For 11 crystals of space group P-3m1 that contain oxygen, the refractive index, elastic constant C13 and bulk modulus were calculated with PBEsol in VASP, and the results are collected in the following table.

```
crystal      long-wavelength refractive index  C13 (GPa)  bulk modulus (GPa)
ScAl2GaO6                                 2.0      131.3               209.9
Al2GaInO6                                 2.0      127.3               205.0
Sr3ZrTi2O9                                2.4      112.6               175.4
LuYO3                                     2.1      107.9               160.5
AlGaCu2O4                                 2.4      102.5               174.1
Ba3ZrSn2O9                                2.2       95.8               156.3
AlGaAg2O4                                 2.5       80.0               163.0
Mg3ZnSi2O8                                1.8       70.0               128.3
La2SeO2                                   2.4       68.2               100.9
BaMgAg2P2O8                               1.9       65.3                99.6
Rb2BaMgP2O8                               1.7       23.8                77.9
```

A tendency is seen for the bulk modulus to increase with the elastic constant C13: crystals with a higher elastic constant C13 mostly show a higher bulk modulus. An exception is provided by LuYO3 and AlGaCu2O4. The elastic constant C13 is higher for LuYO3, at 107.9 GPa compared with 102.5 GPa, yet the bulk modulus of LuYO3 is lower, at 160.5 GPa compared with 174.1 GPa.